**Volume per atom and Fermi velocity of crystals of space group I4mm**

Each of the 7 crystals of space group I4mm in this table has its volume per atom and Fermi velocity from a PBE calculation run in VASP 6.6.1.

\begin{tabular}{lrr}
\hline
crystal & volume per atom (Å³) & mean Fermi velocity (×10⁵ m/s) \\
\hline
SnP & 22.7 & 13.0 \\
AlWBi & 18.9 & 4.0 \\
TiAlAg & 16.6 & 3.8 \\
VWGe & 14.7 & 3.3 \\
TiAlCu & 14.6 & 3.0 \\
NiWGe & 14.1 & 3.0 \\
AlCoRu & 12.8 & 3.0 \\
\hline
\end{tabular}

Where the volume per atom is larger, the Fermi velocity is usually higher too. At the top stands SnP, whose volume per atom of 22.7 Å³ is the largest in the table. At the other end lies AlCoRu, at 12.8 Å³.